## Calculated maximum atomic spin moment and density of states near the Fermi level of point defects in crystals that contain ruthenium

The table lists the maximum atomic spin moment and density of states near the Fermi level of 9 point defects in crystals that contain ruthenium, calculated with r2SCAN in the unnamed plane-wave code. The crystal structures used here had previously been relaxed with PBE.

```
crystal,crystal structure,defect,max. spin moment of an atom (μB),DOS within 0.4 eV of the Fermi level (states/eV per atom)
TaAlRu2,P4/mmm,"Mo-doped, cell of 32 atoms",0.95,0.3
Ba2TiRuO6,P4/mmm,"Nb-doped, cell of 40 atoms",1.03,0.2
Sr2HfRuO6,C2/m,"La-doped, cell of 40 atoms",1.05,0.2
TiRuO4,Cmmm,"Ta-doped, cell of 24 atoms",1.05,0.3
BaSrRu2O6,Imm2,"Ru vacancy, cell of 29 atoms",1.34,0.2
Sr3VRuO7,I4mm,"V interstitial, cell of 25 atoms",1.65,0.4
Au4Ru,R-3m,"25% Pt, +1.5% biaxial strain in the (0001) plane",1.70,0.5
Co2Ni2Ru,R-3m,25% Mn,2.98,1.1
Pd3Ru3Re2,C2/m,"Fe-doped, cell of 32 atoms",3.09,1.0
```

A larger maximum atomic spin moment is, for most entries, accompanied by a higher density of states near the Fermi level. This does not apply to every pair. La-doped Sr2HfRuO6 has a larger maximum atomic spin moment than Mo-doped TaAlRu2 (1.05 μB and 0.95 μB) and nevertheless a lower density of states near the Fermi level (0.2 states/eV per atom and 0.3 states/eV per atom).

For the crystals that contain oxygen, 5 in number, the maximum atomic spin moment averages 1.22 μB. The others average 2.18 μB. No crystal in the table exceeds the maximum atomic spin moment of Fe-doped Pd3Ru3Re2 (3.09 μB), and none falls below that of Mo-doped TaAlRu2 (0.95 μB).